## Density of states near the Fermi level, maximum shift of a host atom and outward shift of the neighbours across point defects in crystals that contain cobalt

Here are 6 point defects in crystals that contain cobalt, each with its density of states near the Fermi level, maximum shift of a host atom and outward shift of the neighbours. The numbers come from calculations with LDA, run in CP2K.

| crystal | crystal structure | defect | DOS within 0.4 eV of the Fermi level (states/eV per atom) | max. shift of a host atom (Å) | mean outward shift of neighbours (Å) |
|---|---|---|---|---|---|
| CoNiSi4 | R-3m | Ni-on-Co antisite, cell of 24 atoms | 0.17 | 0.026 | 0.0 |
| CoNi3Si8 | Pm-3m | Si-on-Ni antisite, cell of 24 atoms | 0.27 | 0.081 | 0.1 |
| CoSi2 | fluorite | Co-on-Si antisite, cell of 24 atoms | 0.40 | 0.018 | 0.0 |
| Al3Co | P4/mmm | Al vacancy (13-fold site), cell of 31 atoms | 0.48 | 0.076 | 0.0 |
| Zr4Co7Si6 | Im-3m | Zr vacancy, cell of 33 atoms | 0.49 | 0.162 | -0.1 |
| Zr4Co7Ge6 | Im-3m | Zr-on-Co antisite (6-fold site), cell of 34 atoms | 0.55 | 0.111 | 0.1 |

- Of all the crystals here, the Zr-on-Co antisite in Zr4Co7Ge6 has the highest density of states near the Fermi level, at 0.55 states/eV per atom. The Ni-on-Co antisite in CoNiSi4 has the lowest, at 0.17 states/eV per atom.
- As a rule, the maximum shift of a host atom is larger where the density of states near the Fermi level is higher.
- The Co-on-Si antisite in CoSi2 and the Ni-on-Co antisite in CoNiSi4 go against this tendency. The Co-on-Si antisite in CoSi2 has the higher density of states near the Fermi level, 0.40 states/eV per atom against 0.17 states/eV per atom. Yet its maximum shift of a host atom is smaller, 0.018 Å against 0.026 Å.